In this example we look at 11 crystals that contain oxygen. For each of them the table gives the shear modulus, Poisson's ratio and bulk modulus, all calculated with MACE-MPA-0 using MACE.

| crystal | structure | shear modulus (GPa) | Poisson's ratio | bulk modulus (GPa) |
|---|---|---|---|---|
| Hf3WO8 | C2/m | 78 | 0.3314 | 206.27 |
| BaCaTi2O6 | Cmcm | 95 | 0.2679 | 172.16 |
| K2TaRuO6 | Fm-3m | 86 | 0.2803 | 166.06 |
| NiCu5O8 | R-3m | 38 | 0.3884 | 156.19 |
| Ti3NbO8 | Cm | 49 | 0.3526 | 149.77 |
| LaSc2AlO6 | R3 | 61 | 0.3178 | 147.55 |
| Sr2RuSnO6 | Fm-3m | 70 | 0.2921 | 144.86 |
| SrHfFe2O6 | R3 | 56 | 0.3210 | 137.96 |
| Li3AlGa2O6 | P-31m | 56 | 0.3055 | 125.13 |
| CeAsO4 | I4_1/a | 44 | 0.3363 | 118.69 |
| YAgO2 | R-3m | 28 | 0.3648 | 93.77 |

As a rule of thumb for this table, a higher Poisson's ratio mostly comes with a lower shear modulus, even if not every pair of crystals follows it. The comparison of Hf3WO8 with Li3AlGa2O6 goes against the trend. Although Hf3WO8 has the higher Poisson's ratio of the two, 0.3314 rather than 0.3055, its shear modulus is higher: 78 GPa against 56 GPa. If we sort the table by shear modulus, BaCaTi2O6 comes out on top with 95 GPa, and YAgO2 sits at the bottom with 28 GPa.